The band gap, shear modulus and density below are computed values. We got them with PBEsol in the unnamed code, for 11 crystals that contain barium.

| crystal | band gap (eV) | shear modulus (GPa) | density (g/cm³) |
|---|---|---|---|
| Ba3ZrHf2O9 (P-3m1) | 3.426 | 103.2 | 7.69 |
| Ba3HfTi2O9 (Cmm2) | 2.239 | 96.1 | 6.92 |
| BaSrGe2O6 (Fm-3m) | 0.000 | 122.3 | 6.74 |
| Ba3LaPb2 (Immm) | 0.000 | 12.3 | 6.48 |
| Ba3Ga2O6 (I4/mmm) | 0.960 | 48.4 | 6.44 |
| Ba2NbAlO6 (P4/mmm) | 0.386 | 110.4 | 6.42 |
| BaCaAlRuO6 (F-43m) | 0.000 | 101.2 | 5.82 |
| BaAs (P-6m2) | 0.161 | 16.5 | 5.06 |
| BaCa2F6 (P-3m1) | 6.773 | 29.2 | 4.01 |
| RbKBa6 (P-6m2) | 0.000 | 3.2 | 3.13 |
| BaCa3 (Fm-3m) | 0.000 | 8.6 | 2.43 |

The shear modulus runs from 3.2 GPa for RbKBa6 up to 122.3 GPa for BaSrGe2O6. Put the density next to the shear modulus. Mostly, when one goes up, so does the other. The trend isn't perfect. Compare Ba3HfTi2O9 with Ba2NbAlO6. Density: 6.92 g/cm³ and 6.42 g/cm³. Shear modulus: 96.1 GPa and 110.4 GPa. So Ba3HfTi2O9 has the higher density, but its shear modulus is lower. One thing about PBEsol: its band gaps are usually smaller than the measured ones. These results say nothing about whether the crystals can be made. Some of them have only been proposed on paper.